Below, 11 films that contain boron are listed together with their density of states near the Fermi level and work function. All values were obtained from calculations with r2SCAN+rVV10 in VASP. Before the present calculations, all structures had been relaxed using r2SCAN.

\begin{tabular}{lrrrr}
\hline
crystal & crystal structure & film & DOS within 0.2 eV of the Fermi level (states/eV per atom) & work function (eV) \\
\hline
RuB2(100) & Pmmn & 7.1 Å & 0.289 & 4.935 \\
YNi2B2C(100) & I4/mmm & 5.3 Å & 0.497 & 4.119 \\
ZrB2(11-20) & P6/mmm & 7.9 Å & 0.396 & 4.044 \\
HfTaB2(110) & P4/mmm & 4.7 Å & 0.498 & 4.949 \\
NiB(001) & Cmcm & 10.4 Å & 0.270 & 5.346 \\
RhB(10-10) & NiAs type & 5.8 Å & 0.198 & 4.484 \\
MoB(001) & Cmcm & 10.7 Å & 0.590 & 4.348 \\
YB2(11-20) & P6/mmm & 11.5 Å & 0.358 & 3.035 \\
CoNiB2(001) & P2\_1/m & 16.0 Å & 0.453 & 4.669 \\
MoB2(11-20) & P6/mmm & 6.0 Å & 0.511 & 5.381 \\
HfB2(11-20) & P6/mmm & 9.4 Å & 0.442 & 4.382 \\
\hline
\end{tabular}

No clear relation between the work function and the density of states near the Fermi level is apparent in this table. NiB(001) and MoB2(11-20) are nearly alike in work function (5.346 eV and 5.381 eV) yet differ clearly in density of states near the Fermi level (0.270 states/eV per atom and 0.511 states/eV per atom). Among the crystals listed, MoB2(11-20) has the largest work function, at 5.381 eV, and YB2(11-20) the smallest, at 3.035 eV.